We calculated the maximum atomic spin moments of 15 crystals that contain chromium with AM05 as implemented in Quantum ESPRESSO, and the table that follows reports the values obtained. Before these calculations, the crystal structures had been relaxed with PBEsol. The mean atomic mass listed for each crystal follows from its formula alone and does not come from the calculations.

```
crystal,structure,max. spin moment of an atom (μB),mean atomic mass (u)
TiCrSb2,P-3m1,2.378,85.8
Hf4Cr3N7,C2/m,2.215,69.1
Zr4Cr3N7,C2/m,2.242,44.2
CrCo2Si,Heusler,1.833,49.5
HfCrSb2,P-3m1,2.675,118.5
CrCoTe2,P-3m1,3.053,91.5
MnCrTe2,P-3m1,3.599,90.5
CrNiO3,R3c,1.911,31.7
NbCrCN,P4/mmm,2.011,42.7
MgCrO2,P4/mmm,1.512,27.1
SrCr7O12,Im-3,2.465,32.2
CrNiTe2,P-3m1,2.738,91.5
CrFeTe2,P-3m1,2.882,90.8
CrGaCo2,Heusler,1.401,59.9
TaCrO4,Cmmm,2.332,49.5
```

At the upper end of the maximum atomic spin moment values stands MnCrTe2 with 3.599 μB, and at the lower end stands CrGaCo2 with 1.401 μB. The mean atomic mass and the maximum atomic spin moment broadly rise together: crystals whose mean atomic mass is higher usually also have a larger maximum atomic spin moment.

One pair that departs from this trend is CrGaCo2 and SrCr7O12. Although the mean atomic mass of CrGaCo2 is higher (59.9 u compared with 32.2 u), its maximum atomic spin moment of 1.401 μB is smaller than the 2.465 μB found for SrCr7O12. The mean maximum atomic spin moment amounts to 3.068 μB among the 4 crystals that contain tellurium and to 2.089 μB among the remaining ones.